We calculated the minimum direct gap, electron affinity and ionisation energy of 6 films that contain sulfur with optB88-vdW, running the calculations in CP2K. The table gathers the results. The geometry of each crystal comes from an earlier relaxation with PBE, a separate method.

| crystal | crystal structure | film | minimum direct gap (eV) | electron affinity (eV) | ionisation energy (eV) |
|---|---|---|---|---|---|
| NaYS2(11-20) | R-3m | 4.0 Å | 3.054 | 2.9 | 5.92 |
| NaS2(110) | I-42d | 10.3 Å | 1.763 | 3.6 | 5.40 |
| Pb2SeS(11-20) | R-3m | 8.6 Å | 1.359 | 3.5 | 4.79 |
| Cu3AuSO(11-20) | R3m | 6.6 Å | 1.026 | 4.5 | 5.48 |
| InCuSeS(010) | Cc | 12.2 Å | 0.461 | 4.7 | 5.17 |
| Pb6SeS5(010) | C2/m | 19.2 Å | 0.236 | 4.2 | 4.42 |

In this table, electron affinity and minimum direct gap tend to pull against each other, with a larger electron affinity in most cases pairing with a smaller minimum direct gap. NaS2(110) and Pb2SeS(11-20) run against this tendency. NaS2(110) has the larger electron affinity of the two (3.6 eV and 3.5 eV), while its minimum direct gap is larger (1.763 eV and 1.359 eV). The largest minimum direct gap belongs to NaYS2(11-20) (3.054 eV), the smallest to Pb6SeS5(010) (0.236 eV).